Calculated volume per atom and Drude plasma energy for crystals of space group Immm

The following values of volume per atom and Drude plasma energy were obtained by calculation for 10 crystals of space group Immm. All calculations used PBE as implemented in Quantum ESPRESSO.

```
crystal  volume per atom (Å³)  Drude plasma energy (eV)
IrRu2                   14.01                      9.16
Zr2TiN3                 11.35                      7.40
PtRu2                   14.34                      6.83
Zr3CN2                  12.45                      6.68
Ni2Pd                   12.51                      6.41
Ni2Pt                   12.61                      6.28
VNi2                    11.45                      5.19
MgHfB4                   9.85                      4.68
ZrTiB4                   9.48                      3.98
MgScB4                   9.86                      3.48
```

As a tendency, the crystals whose Drude plasma energy is higher also show a larger volume per atom. One departure from this concerns Zr2TiN3 and Ni2Pt. Although the Drude plasma energy of Zr2TiN3 is higher, at 7.40 eV against 6.28 eV, its volume per atom is smaller, at 11.35 Å³ against 12.61 Å³. The 3 crystals that contain boron have a mean Drude plasma energy of 4.05 eV. The others have a mean of 6.85 eV.